**Computed net spin moment per atom, Fermi velocity and degree of spin polarisation near the Fermi level of crystals that contain titanium**

The net spin moment per atom, Fermi velocity and degree of spin polarisation near the Fermi level shown in the table for 14 crystals that contain titanium are not measured but computed, using PBE as implemented in FLEUR. Before these calculations, the crystal structures had been relaxed with a different method, namely PBEsol.

| crystal | structure | net moment per atom (μB) | mean Fermi velocity (×10⁵ m/s) | degree of spin polarisation (%) |
|---|---|---|---|---|
| KTiPBr | R3m | 0.250 | 0.9 | 95.65 |
| KTiPI | R3m | 0.250 | 1.1 | 96.05 |
| KTiSe2 | R3m | 0.227 | 2.0 | 48.20 |
| Ti2CoCu | P4mm | 0.159 | 2.1 | 25.17 |
| TiCo2Ag | P4/mmm | 0.205 | 2.4 | 83.35 |
| TiAg3 | Cu3Au type | 0.515 | 2.4 | 53.90 |
| TiVFe2 | P4/mmm | 0.168 | 2.5 | 60.64 |
| TiAl2Ru | Heusler | 0.118 | 2.5 | 61.62 |
| TiAg | I4_1/amd | 0.701 | 2.7 | 50.93 |
| TiAu | CsCl type | 0.407 | 2.7 | 24.58 |
| TiCu | CsCl type | 0.424 | 3.0 | 3.70 |
| TiMnGa2 | Pmmm | 0.573 | 3.2 | 14.15 |
| TiVSi | half-Heusler | 1.111 | 3.3 | 29.48 |
| TiMnRh2 | Heusler | 1.194 | 3.8 | 16.61 |

Of all the crystals in the table, KTiPI has the highest degree of spin polarisation near the Fermi level, at 96.05 %, whereas TiCu has the lowest degree of spin polarisation near the Fermi level, at 3.70 %. A general trend links the two properties, in that a higher Fermi velocity usually comes with a lower degree of spin polarisation near the Fermi level. A counterexample is provided by TiAl2Ru, whose Fermi velocity of 2.5 ×10⁵ m/s is higher than the 2.0 ×10⁵ m/s of KTiSe2, while its degree of spin polarisation near the Fermi level (61.62 %) is nevertheless higher than the 48.20 % of KTiSe2. Likewise, TiVFe2 has a higher Fermi velocity than Ti2CoCu, at 2.5 ×10⁵ m/s compared with 2.1 ×10⁵ m/s, and yet the degree of spin polarisation near the Fermi level of TiVFe2 (60.64 %) is higher than that of Ti2CoCu (25.17 %). Among the crystals in the table, 3 contain potassium. Their mean degree of spin polarisation near the Fermi level is 79.97 %, whereas the mean for the others is 38.56 %.